This table gives calculated basal-plane lattice thermal conductivity at 300 K and volume per atom for 9 crystals that contain indium. The calculations used r2SCAN and were run in the unnamed code.

| crystal | structure | basal-plane lattice thermal conductivity at 300 K (W/(m K)) | volume per atom (Å³) |
|---|---|---|---|
| InSb | wurtzite | 13.5 | 35.23 |
| In2SbP | P-4m2 | 16.1 | 30.22 |
| InAs | wurtzite | 26.6 | 28.50 |
| GaIn5As6 | P3m1 | 17.5 | 27.57 |
| InP | P4_2/mnm | 23.8 | 27.15 |
| GaIn3P4 | P3m1 | 40.2 | 24.38 |
| InN | wurtzite | 122.1 | 15.59 |
| GaIn5N6 | P3m1 | 56.6 | 14.89 |
| GaIn3N4 | P3m1 | 62.1 | 14.53 |

The basal-plane lattice thermal conductivity at 300 K mostly goes down as the volume per atom goes up. InAs and GaIn5As6 run the other way. The volume per atom of InAs, at 28.50 Å³, is larger than the 27.57 Å³ of GaIn5As6, yet the basal-plane lattice thermal conductivity at 300 K of InAs is higher, at 26.6 W/(m K) against 17.5 W/(m K).

Averaged over the 3 crystals that contain nitrogen, the basal-plane lattice thermal conductivity at 300 K is 80.3 W/(m K). For the others it is 23.0 W/(m K). The highest basal-plane lattice thermal conductivity at 300 K belongs to InN (122.1 W/(m K)), the lowest basal-plane lattice thermal conductivity at 300 K to InSb (13.5 W/(m K)).